## Calculated mean nearest-neighbour distance and bulk modulus of crystals that contain gold

The data set covers 20 crystals that contain gold. For each of them the table gives the mean nearest-neighbour distance and bulk modulus, calculated with PET-OMat-S in UPET.

```
crystal          structure  mean nearest-neighbour distance (Å)  bulk modulus (GPa)
RbTl6Au4             P-6m2                               3.0457               33.67
Au2Pb          cubic Laves                               3.0326               85.30
CsRb3Au7Sn2            R3m                               2.9825               33.25
InAg2Au               P3m1                               2.8971               67.86
AgAuPdSn                Pm                               2.8544               96.61
AuPd                P4/mmm                               2.8491              149.25
AgAu2Pd2Pt            Amm2                               2.8310              151.31
MgAuSb        half-Heusler                               2.8264               62.15
Ti4ZnAu               C2/m                               2.8139              116.55
KYAl2Au2                Cm                               2.7670               58.55
Zr2InNiAu             Cmmm                               2.7018              121.87
Al2Au            CdI2 type                               2.6908               97.10
Y3Au3Se5S               R3                               2.6677               32.97
AlGaAu        half-Heusler                               2.6468               83.97
Cu5AuSn6             P-3m1                               2.6464               72.32
Cu3Au2                C2/m                               2.6350              136.81
Cu4AuPd3              Pmm2                               2.6223              150.85
Fe2Co2Au3             I4mm                               2.6081              148.78
LiAu2H6               P321                               1.8409               49.23
Rb3AgAu2C6N6           P-1                               1.6263               10.41
```

In this table I see no clear relation between the bulk modulus and the mean nearest-neighbour distance. Of all the crystals here, AgAu2Pd2Pt has the highest bulk modulus (151.31 GPa) and Rb3AgAu2C6N6 the lowest bulk modulus (10.41 GPa).